**Crystals of three elements and their formation energy, volume per atom and density of states near the Fermi level**

We use CP2K 2026.2 with optB88-vdW to calculate the formation energy, volume per atom and density of states near the Fermi level of 7 crystals of three elements. The table shows the results.

| crystal | formation energy (eV/atom) | volume per atom (Å³) | DOS within 0.2 eV of the Fermi level (states/eV per atom) |
|---|---|---|---|
| HfMoS4 (Cm) | −1.259 | 19.907 | 0.559 |
| CaCdAu2 (Heusler) | −0.637 | 21.476 | 0.389 |
| SrRuN2 (P4/nmm) | −0.381 | 14.691 | 0.612 |
| PdPtGe2 (Pmc2_1) | −0.368 | 17.242 | 0.283 |
| Pt2SiGe (Pmma) | −0.361 | 16.023 | 0.195 |
| TiTeSe (P-6m2) | −0.862 | 25.796 | 0.533 |
| ReMoS4 (Cm) | −0.784 | 18.243 | 0.504 |

The volume per atom ranges from 14.691 Å³ for SrRuN2 up to 25.796 Å³ for TiTeSe. The formation energy and the volume per atom mostly move in opposite directions: a higher formation energy usually comes with a smaller volume per atom. The trend breaks for CaCdAu2 and HfMoS4. Although the formation energy of CaCdAu2 is higher (−0.637 eV/atom, compared with −1.259 eV/atom for HfMoS4), the volume per atom of CaCdAu2 is larger (21.476 Å³, compared with 19.907 Å³).